### Lead-doped crystals that contain arsenic, with substitution energy and density of states near the Fermi level

For each of 13 lead-doped crystals that contain arsenic, substitution energy and density of states near the Fermi level are given. These were obtained with PBEsol, run in VASP 6.6.1.

| crystal | crystal structure | defect | substitution energy (eV) | DOS within 0.4 eV of the Fermi level (states/eV per atom) |
|---|---|---|---|---|
| GaB5As3P3 | P3m1 | Pb-doped, cell of 36 atoms | 3.246 | 0.1 |
| Hf3Ru3As2P | P-6 | Pb-doped, cell of 27 atoms | 2.806 | 0.5 |
| Hf2SiAs3 | P-4m2 | Pb-doped, cell of 24 atoms | 2.284 | 0.3 |
| AlGaBiAs | R3m | Pb-doped, cell of 28 atoms | 1.282 | 0.2 |
| Ba3LaAs2 | Immm | Pb-doped, cell of 30 atoms | 1.270 | 0.8 |
| In2Pt8As | P4/mmm | Pb-doped, cell of 44 atoms | 1.193 | 0.4 |
| GaInAsN | P3m1 | Pb-doped, cell of 36 atoms | 1.090 | 0.2 |
| SrAl2InAs | P3m1 | Pb-doped, cell of 30 atoms | 0.922 | 0.3 |
| In4BSb3As2 | R3m | Pb-doped, cell of 30 atoms | 0.865 | 0.2 |
| Cu3AsS4 | Pmn2_1 | Pb-doped, cell of 32 atoms | 0.853 | 0.2 |
| Ga2InSb2As | P3m1 | Pb-doped, cell of 24 atoms | 0.741 | 0.2 |
| GaInSbAs | P3m1 | Pb-doped, cell of 36 atoms | 0.709 | 0.2 |
| Ni2BiAs | P-6m2 | Pb-doped, cell of 32 atoms | 0.071 | 0.6 |

Knowing the density of states near the Fermi level of a crystal here says little about its substitution energy. The substitution energy ranges from 0.071 eV for Pb-doped Ni2BiAs to 3.246 eV for Pb-doped GaB5As3P3. All defects are taken as neutral, with energies referred to exchange of atoms with the pure elements.